For 12 crystals of space group R-3 we give the formation energy and lattice parameter a. All values were computed with PET-OMat-S+D3(BJ) using UPET 0.3.1.

| crystal | formation energy (eV/atom) | a (Å) |
|---|---|---|
| Zr2HfSe6 | −1.34 | 6.4738 |
| BiI3 | −0.79 | 7.5128 |
| CdSnS3 | −0.55 | 6.5816 |
| SrSbSe3 | −0.78 | 7.1958 |
| PI3 | −0.39 | 7.0080 |
| Cu2GeCl6 | −0.85 | 6.1902 |
| ScInB2S6 | −0.86 | 5.9589 |
| YScB2S6 | −1.24 | 6.0210 |
| LaI3 | −1.82 | 7.8366 |
| CrGeTe3 | −0.18 | 6.8172 |
| SbI3 | −0.68 | 7.3791 |
| AsI3 | −0.53 | 7.0785 |

The lattice parameter a and the formation energy appear unrelated for these crystals. The formation energy decreases steadily down the group in PI3 −0.39 eV/atom, AsI3 −0.53 eV/atom, SbI3 −0.68 eV/atom, BiI3 −0.79 eV/atom. The highest formation energy belongs to CrGeTe3 (−0.18 eV/atom) and the lowest to LaI3 (−1.82 eV/atom).